Computed maximum zone-centre phonon frequency without LO shift and density for crystals that contain selenium

The maximum zone-centre phonon frequency without LO shift and density below are computed values. We got them with PET-OMat-S in UPET 0.3.1, for 17 crystals that contain selenium.

| crystal | max. phonon at Γ, no LO shift (cm⁻¹) | density (g/cm³) |
|---|---|---|
| Pb2SeS (Pmm2) | 96.71 | 7.58 |
| Zn3Pb3TeSe3S2 (P31m) | 282.76 | 5.69 |
| Zn5HgTeSe5 (P3m1) | 222.95 | 5.64 |
| MgZn3Cd3Se7 (R3m) | 300.74 | 4.93 |
| BiSbSe4 (Cmcm) | 250.98 | 4.85 |
| Zn6Te2SeS3 (P3m1) | 311.67 | 4.78 |
| Sc2Ge2Te3Se2 (Cm) | 218.02 | 5.23 |
| MgZnSe2 (R-3m) | 252.17 | 5.09 |
| Cd4HgSe5 (R3m) | 182.41 | 5.77 |
| Mg4Cu4Se3S5 (R3m) | 366.64 | 3.61 |
| KScHf2Se6 (Amm2) | 269.58 | 5.25 |
| InAgSe2 (P3m1) | 203.45 | 5.39 |
| CdCu2SnSe3S (Cm) | 288.48 | 5.34 |
| CdPbTeSe (R3m) | 126.83 | 7.45 |
| ScInGeSe4 (I-4m2) | 247.00 | 5.24 |
| Zn6Se5S (C2/m) | 198.80 | 5.94 |
| Mg5Se2S3 (R3m) | 388.39 | 2.54 |

The maximum zone-centre phonon frequency without LO shift runs from 96.71 cm⁻¹ for Pb2SeS up to 388.39 cm⁻¹ for Mg5Se2S3. Now compare the density with the maximum zone-centre phonon frequency without LO shift. A higher density mostly comes with a lower maximum zone-centre phonon frequency without LO shift. The trend isn't perfect. Compare Zn3Pb3TeSe3S2 with Sc2Ge2Te3Se2. Density: 5.69 g/cm³ and 5.23 g/cm³. Maximum zone-centre phonon frequency without LO shift: 282.76 cm⁻¹ and 218.02 cm⁻¹. So Zn3Pb3TeSe3S2 has the higher density, but its maximum zone-centre phonon frequency without LO shift is higher. Mean maximum zone-centre phonon frequency without LO shift: 326.99 cm⁻¹ for the 4 crystals that contain magnesium, 223.05 cm⁻¹ for the others.